For 6 crystals that contain sulfur, the effective hole mass and band gap given here were computed with r2SCAN+rVV10, using VASP. Before these calculations, each structure was relaxed with PBE+D3(BJ). Unlike the other columns, the mean atomic mass comes from the formula alone and not from the calculations.

```
crystal      structure  hole mass (mₑ)  band gap (eV)  mean atomic mass (u)
Ga2InSe2S           Cm            0.29            1.2                  74.0
Hf2SnS6           C2/m            0.66            1.0                  74.2
W4Se5S3             Pm            0.70            0.9                 102.2
Mo2Se3S           P3m1            0.83            0.8                  76.8
W3MoTe3Se4S         Pm            1.02            0.7                 114.9
In3TeSeS            Cm            0.23            0.7                  97.2
```

The mean atomic mass and the band gap largely move against each other, and a smaller band gap is found mostly among the crystals whose mean atomic mass is higher. Among the crystals that break the pattern are W4Se5S3 and Mo2Se3S, where a higher mean atomic mass for W4Se5S3 (102.2 u against 76.8 u) goes with a larger band gap (0.9 eV against 0.8 eV).